**Screening crystals that contain tellurium by band gap and bulk modulus**

This screening covered 9 crystals that contain tellurium. Their band gap and bulk modulus were computed with WC in SIESTA 5.4.2 and are collected in the table.

```
crystal,band gap (eV),bulk modulus (GPa)
Zn2HgTe2Se (P3m1),0.000,50.76
ZnHgTeSe (P3m1),0.000,51.65
Pb3Te2S (P-3m1),0.560,50.47
TlCuTe2 (P-4m2),0.000,43.92
Cd3TeS2 (I-4m2),0.583,54.71
AlGaAg2Te4 (I-4),0.663,52.37
GeTe (NiAs type),0.000,56.07
Hg3PbTe4 (P-43m),0.305,46.69
MgTe (NiAs type),0.868,49.72
```

We see no consistent pattern linking band gap to bulk modulus among these crystals.

These results say nothing about whether each crystal can be made, and some of them exist only on paper.